### Calculated elastic constant C44 and Debye temperature for crystals that contain niobium

Collected here are 11 crystals that contain niobium together with their elastic constant C44 and Debye temperature, as calculated in UPET 0.3.1 with PET-OMat-S.

```
crystal      structure  C44 (GPa)  elastic Debye temperature (K)
Nb5W2           I4/mmm       12.8                            208
Nb3Mn3Al2          R3m       58.2                            388
Nb3Si            Pm-3n       66.8                            362
NbCuRhRu          P4mm       76.4                            361
NbAlRhRu          P4mm       89.9                            385
Ti2NbAl12Mo     P4/mmm       91.0                            596
TiNbCr2N2         P4mm      115.7                            683
Nb2W2C3         I4/mmm      130.7                            535
Nb2AlN        P6_3/mmc      136.0                            476
Ta3Nb2VN6          P-6      160.2                            563
Hf4NbCrN6        P-3m1      171.2                            496
```

Crystals with a higher Debye temperature tend to have a higher elastic constant C44 as well. Not every pair fits, however. Compared with Hf4NbCrN6, TiNbCr2N2 has the higher Debye temperature, 683 K against 496 K, and still its elastic constant C44 of 115.7 GPa is lower than the 171.2 GPa of Hf4NbCrN6.

Another counterexample follows from comparing Ti2NbAl12Mo with Nb2AlN. Although the Debye temperature of Ti2NbAl12Mo is higher (596 K against 476 K), the elastic constant C44 of Ti2NbAl12Mo is lower, with 91.0 GPa compared with 136.0 GPa for Nb2AlN. If we separate the 4 crystals that contain nitrogen from the rest, their mean elastic constant C44 is 145.8 GPa, compared with 75.1 GPa for the rest. At 171.2 GPa, the elastic constant C44 of Hf4NbCrN6 is the highest in the table. At the other end stands Nb5W2, whose elastic constant C44 of 12.8 GPa is the lowest.